# Calculated electron affinity and ionisation energy of films that contain germanium

This table covers 8 films that contain germanium. Their electron affinity and ionisation energy were calculated with PBE+D3(BJ) using CP2K 2026.2. Structural relaxation preceded these calculations and was done with PBE.

\begin{tabular}{lrrrr}
\hline
crystal & crystal structure & film & electron affinity (eV) & ionisation energy (eV) \\
\hline
MgGeO3(001) & C2/c & 7.7 Å & 4.86 & 6.476 \\
ZnGeN2(100) & Pna2\_1 & 11.0 Å & 4.48 & 5.525 \\
Ge3C(11-20) & P-6m2 & 9.1 Å & 4.43 & 4.462 \\
Si2GeC(11-20) & P3m1 & 8.7 Å & 4.43 & 4.445 \\
GeSn4C3(11-20) & R3m & 7.5 Å & 4.26 & 4.658 \\
SiGe2Pb3C6(10-10) & P31m & 5.2 Å & 4.22 & 4.298 \\
Cu2GeSe3(100) & Imm2 & 4.0 Å & 4.11 & 4.760 \\
K2Ge2CS(11-20) & P3m1 & 3.5 Å & 2.60 & 2.620 \\
\hline
\end{tabular}

The electron affinity ranges from 2.60 eV for K2Ge2CS(11-20) to 4.86 eV for MgGeO3(001). A higher ionisation energy goes, on the whole, with a larger electron affinity. Compared with Si2GeC(11-20), Cu2GeSe3(100) has a higher ionisation energy, 4.760 eV against 4.445 eV. Even so, its electron affinity of 4.11 eV is smaller than that of Si2GeC(11-20), 4.43 eV.